### Crystals that contain molybdenum: mean nearest-neighbour distance and density

Mean nearest-neighbour distance and density of 16 crystals that contain molybdenum, from r2SCAN+rVV10 calculations in the unnamed code.

| crystal | structure | mean nearest-neighbour distance (Å) | density (g/cm³) |
|---|---|---|---|
| CrMoSO5 | Pm | 1.7126 | 3.234 |
| NbMoS4 | C2/m | 2.4216 | 4.656 |
| CrMoSi4 | C2/m | 2.5138 | 5.773 |
| MoTe4Br | P-1 | 2.7580 | 6.218 |
| Ti3WMo2Se12 | P-62m | 2.5429 | 6.317 |
| Mo2Se3S | P-6m2 | 2.4973 | 6.386 |
| MoTeSe | P-6m2 | 2.6270 | 7.276 |
| MoTe2 | P-6m2 | 2.7202 | 7.319 |
| Nb2V3Mo | R-3m | 2.6751 | 7.768 |
| Pd6MoSi6 | P6/mmm | 2.4783 | 7.906 |
| Co3Mo3Si2Ge2 | Pm | 2.3136 | 8.012 |
| WMo3Te8 | P-6m2 | 2.7212 | 8.040 |
| Nb2Fe3Mo | R-3m | 2.5227 | 9.200 |
| VNi4Mo | Pmmm | 2.4862 | 9.203 |
| WMoN2 | P3m1 | 1.9789 | 10.997 |
| AlOs2Mo | Heusler | 2.6420 | 14.720 |

MoTe4Br tops the table in mean nearest-neighbour distance with 2.7580 Å, and CrMoSO5 comes last with 1.7126 Å. Mean nearest-neighbour distance and density show no clear relation in this table. MoTeSe and AlOs2Mo have nearly the same mean nearest-neighbour distance (2.6270 Å, 2.6420 Å) but clearly different density (7.276 g/cm³, 14.720 g/cm³).